# The change in volume per atom and distance to the site's neighbours of point defects in crystals that contain cadmium

For 12 point defects in crystals that contain cadmium, the change in volume per atom and distance to the site's neighbours were calculated with PET-OMat-S using UPET 0.3.1, and the results are gathered in the following table.

| crystal | crystal structure | defect | change in volume (%) | mean distance to neighbours (Å) |
|---|---|---|---|---|
| CdPbTe2 | R-3m | I-doped, cell of 28 atoms | 1.167 | 3.38 |
| MgCd | P3m1 | 8.33% Li | -0.959 | 3.14 |
| CdHg2Te2Se | P3m1 | Br-doped, cell of 24 atoms | 2.547 | 3.11 |
| Cd4TeSe3 | P3m1 | In-doped, cell of 32 atoms | 0.543 | 2.79 |
| Cd4Te3Se | Amm2 | 25% Ga | -1.546 | 2.75 |
| ZnCdSeS | P3m1 | 11.1% Sb | 0.800 | 2.74 |
| CdTe | wurtzite | Cu-doped, cell of 36 atoms | -1.954 | 2.63 |
| BaCd2As2 | P-3m1 | 16.7% Al | -1.061 | 2.60 |
| MgZnCd2Se4 | Cm | Al-doped, cell of 32 atoms | -1.153 | 2.44 |
| CaCdMo2O8 | I-4 | Ta-doped, cell of 24 atoms | -0.023 | 1.88 |
| Zn3CdO4 | Pm | Al-doped, cell of 32 atoms | -0.564 | 1.82 |
| ZrCdB2O6 | R-3 | Ge-doped, cell of 40 atoms | 1.970 | 1.77 |

- In this table, the distance to the site's neighbours and the change in volume per atom do not appear to be related in any clear way.
- Within this set, Br-doped CdHg2Te2Se has the largest change in volume per atom, at 2.547 %, whereas Cu-doped CdTe has the smallest change in volume per atom, at -1.954 %.
- MgCd with 8.33% Li and Br-doped CdHg2Te2Se have nearly the same distance to the site's neighbours, 3.14 Å and 3.11 Å, yet their values of change in volume per atom differ clearly, at -0.959 % and 2.547 %.